This section turns to 13 crystals of space group P-62m, whose density and mean nearest-neighbour distance were computed with PBEsol as implemented in Quantum ESPRESSO and are listed in the table that follows. Whereas the other quantities were calculated, the mean atomic mass is obtained directly from the formula of each crystal.

| crystal | density (g/cm³) | mean atomic mass (u) | mean nearest-neighbour distance (Å) |
|---|---|---|---|
| NaCaP | 2.35 | 31.3 | 2.883 |
| Sc3Al3Ga2Ni | 4.58 | 46.0 | 2.599 |
| Al2Pd | 5.94 | 53.5 | 2.596 |
| Zr2P | 6.53 | 71.1 | 2.700 |
| YMgTl | 7.14 | 105.9 | 2.991 |
| ZrNiCu | 8.19 | 71.2 | 2.509 |
| NbCrGe | 8.41 | 72.5 | 2.499 |
| TaNb5N6 | 9.68 | 60.8 | 2.186 |
| TiOsP | 10.92 | 89.7 | 2.442 |
| PbBi5 | 11.51 | 208.7 | 3.461 |
| Ta2MoN3 | 12.56 | 83.3 | 2.050 |
| Ta4Ru2C3N3 | 13.23 | 83.7 | 2.185 |
| Hf3W2MoN6 | 14.14 | 90.3 | 2.167 |

- In most cases, a crystal whose mean nearest-neighbour distance is larger than that of another has the lower density of the two, though some pairs depart from this pattern.
- PbBi5 runs against this tendency: its mean nearest-neighbour distance of 3.461 Å is larger than that of Al2Pd (2.596 Å), yet its density, 11.51 g/cm³, is higher than the 5.94 g/cm³ found for Al2Pd.
- Within this set, PbBi5 has the largest mean nearest-neighbour distance, at 3.461 Å, whereas Ta2MoN3 has the smallest mean nearest-neighbour distance, at 2.050 Å.